**How films with (001) faces compare in net spin moment per atom and work function**

Here are 9 films with (001) faces, each with its net spin moment per atom and work function. The numbers come from calculations with PBE, run in CP2K 2026.2.

| crystal | crystal structure | film | net moment per atom (μB) | work function (eV) |
|---|---|---|---|---|
| VO2(001) | rutile | 4.3 Å | 0.1 | 5.004 |
| V4GaS8(001) | F-43m | 14.6 Å | 0.4 | 5.196 |
| MnSi(001) | P2_13 | 6.8 Å | 0.9 | 4.469 |
| Sr2FeO4(001) | I4/mmm | 6.2 Å | 0.5 | 2.463 |
| Sr2VO4(001) | I4/mmm | 6.4 Å | 0.1 | 1.863 |
| MgNiO2(001) | – | 8 Å, Mg at the surface | 0.5 | 3.533 |
| NbCrP(001) | Pnma | 3.7 Å | 0.2 | 4.136 |
| FeB(001) | – | 7 Å, B at the surface | 0.8 | 4.962 |
| CrGeTe2(001) | Pnnm | 8.2 Å | 1.0 | 4.449 |

A similar work function does not guarantee a similar net spin moment per atom. VO2(001) and FeB(001) show this, with work function values of 5.004 eV and 4.962 eV but net spin moment per atom values of 0.1 μB and 0.8 μB. There is no clear link between the work function and the net spin moment per atom in these crystals. Among the crystals, 3 contain vanadium. Their mean net spin moment per atom is 0.2 μB, compared with 0.7 μB for the others.